**Table of effective hole mass, mean nearest-neighbour distance and band gap for crystals of space group P4/mbm**

The table lists effective hole mass, mean nearest-neighbour distance and band gap for 8 crystals of space group P4/mbm. All values were calculated at the r2SCAN level with VASP 6.6.1.

| crystal | hole mass (mₑ) | mean nearest-neighbour distance (Å) | band gap (eV) |
|---|---|---|---|
| CsGeI3 | 0.057 | 3.20 | 0.6 |
| CsSnI3 | 0.080 | 3.31 | 0.6 |
| CsPbI3 | 0.227 | 3.36 | 1.8 |
| Pb2CBr2O3 | 0.869 | 2.03 | 3.2 |
| Rb3SiH7 | 1.108 | 2.06 | 3.2 |
| Tl3GeF7 | 1.167 | 2.18 | 3.9 |
| Na3SiH7 | 2.803 | 1.88 | 3.0 |
| Cs2HI | 3.206 | 3.31 | 3.3 |

A larger effective hole mass mostly goes with a larger band gap here. Compare Na3SiH7 (effective hole mass 2.803 mₑ, band gap 3.0 eV) with Pb2CBr2O3 (effective hole mass 0.869 mₑ, band gap 3.2 eV). Here the crystal with the larger effective hole mass has the smaller band gap. The 4 crystals that contain iodine have a mean band gap of 1.6 eV. The others average 3.3 eV.